## Lattice parameter c, density and mean nearest-neighbour distance of crystals of space group Amm2 that contain arsenic

For each of 6 crystals of space group Amm2 that contain arsenic the table gives lattice parameter c, density and mean nearest-neighbour distance from CHGNet 0.3.0 calculations run in the chgnet package.

```
crystal     c (Å)  density (g/cm³)  mean nearest-neighbour distance (Å)
Y2GaIn2As   10.91            6.352                                 2.89
Al2Ga2AsP3  11.15            3.502                                 2.39
GaAl3As4    11.47            3.959                                 2.48
Al3InAs4    11.63            4.123                                 2.50
GaIn3As2P2  11.97            4.934                                 2.51
AlGa3Sb3As  12.13            5.010                                 2.59
```

Here the lattice parameter c gives no clear indication of the density. The largest lattice parameter c belongs to AlGa3Sb3As, at 12.13 Å, and the smallest lattice parameter c to Y2GaIn2As, at 10.91 Å.